Results for aluminium-doped crystals that contain silicon: density of states near the Fermi level and substitution energy

For 11 aluminium-doped crystals that contain silicon, I calculated the density of states near the Fermi level and substitution energy with PBEsol in the unnamed plane-wave code, and the results are in the table below.

```json
[
  {"crystal": "Si5Sn", "crystal structure": "P-3m1", "defect": "Al-doped, cell of 36 atoms", "DOS within 0.4 eV of the Fermi level (states/eV per atom)": 0.115, "substitution energy (eV)": 0.39},
  {"crystal": "Si3Ge3Sn2", "crystal structure": "Cm", "defect": "Al-doped, cell of 32 atoms", "DOS within 0.4 eV of the Fermi level (states/eV per atom)": 0.120, "substitution energy (eV)": 0.07},
  {"crystal": "Si4GeC2", "crystal structure": "R3m", "defect": "Al-doped, cell of 42 atoms", "DOS within 0.4 eV of the Fermi level (states/eV per atom)": 0.236, "substitution energy (eV)": 0.56},
  {"crystal": "NiSi", "crystal structure": "Pnma", "defect": "Al-doped, cell of 32 atoms", "DOS within 0.4 eV of the Fermi level (states/eV per atom)": 0.257, "substitution energy (eV)": 0.08},
  {"crystal": "PdSi", "crystal structure": "Pnma", "defect": "Al-doped, cell of 32 atoms", "DOS within 0.4 eV of the Fermi level (states/eV per atom)": 0.259, "substitution energy (eV)": -0.56},
  {"crystal": "ZrTiSi4", "crystal structure": "Amm2", "defect": "Al-doped, cell of 30 atoms", "DOS within 0.4 eV of the Fermi level (states/eV per atom)": 0.266, "substitution energy (eV)": 0.13},
  {"crystal": "HfTiSi2", "crystal structure": "Pmn2_1", "defect": "Al-doped, cell of 32 atoms", "DOS within 0.4 eV of the Fermi level (states/eV per atom)": 0.361, "substitution energy (eV)": 0.96},
  {"crystal": "YSi2", "crystal structure": "I4_1/amd", "defect": "Al-doped, cell of 30 atoms", "DOS within 0.4 eV of the Fermi level (states/eV per atom)": 0.427, "substitution energy (eV)": 0.03},
  {"crystal": "Ni4SiGe", "crystal structure": "Pmn2_1", "defect": "Al-doped, cell of 24 atoms", "DOS within 0.4 eV of the Fermi level (states/eV per atom)": 0.444, "substitution energy (eV)": 0.12},
  {"crystal": "NiRuSi", "crystal structure": "Pm", "defect": "Al-doped, cell of 24 atoms", "DOS within 0.4 eV of the Fermi level (states/eV per atom)": 0.677, "substitution energy (eV)": -0.02},
  {"crystal": "FeCo2Si", "crystal structure": "Heusler", "defect": "Al-doped, cell of 32 atoms", "DOS within 0.4 eV of the Fermi level (states/eV per atom)": 1.088, "substitution energy (eV)": 1.25}
]
```

As far as this table goes, knowing the substitution energy tells you little about the density of states near the Fermi level.